## Crystals of space group F-43m: calculated net spin moment per atom and Fermi velocity

For 7 crystals of space group F-43m we calculated the net spin moment per atom and Fermi velocity with r2SCAN, using VASP. The results are collected in the table below. The structures used here were first relaxed with PBEsol. The tabulated values were then calculated on those fixed structures. Note for newcomers: the mean atomic mass column comes from the chemical formula, not from the calculations.

```
crystal   net moment per atom (μB)  mean atomic mass (u)  mean Fermi velocity (×10⁵ m/s)
ErScGaAu                      0.73                   120                           2.232
TaCoNiRu                      0.55                   100                           1.985
MnNiRhSn                      1.22                    84                           4.304
TiCoNiRu                      0.70                    67                           2.239
FeCoRuSi                      1.25                    61                           5.951
CoNi2Cu                       0.75                    60                           2.966
MnCoNi2                       1.68                    58                           2.449
```

The largest net spin moment per atom in the table belongs to MnCoNi2, and the smallest net spin moment per atom belongs to TaCoNiRu. The table shows a positive tendency between net spin moment per atom and Fermi velocity. A larger net spin moment per atom mostly comes with a higher Fermi velocity. A counterexample: MnCoNi2 (net spin moment per atom 1.68 μB, Fermi velocity 2.449 ×10⁵ m/s) and MnNiRhSn (net spin moment per atom 1.22 μB, Fermi velocity 4.304 ×10⁵ m/s). The net spin moment per atom of MnCoNi2 is larger, yet its Fermi velocity is lower.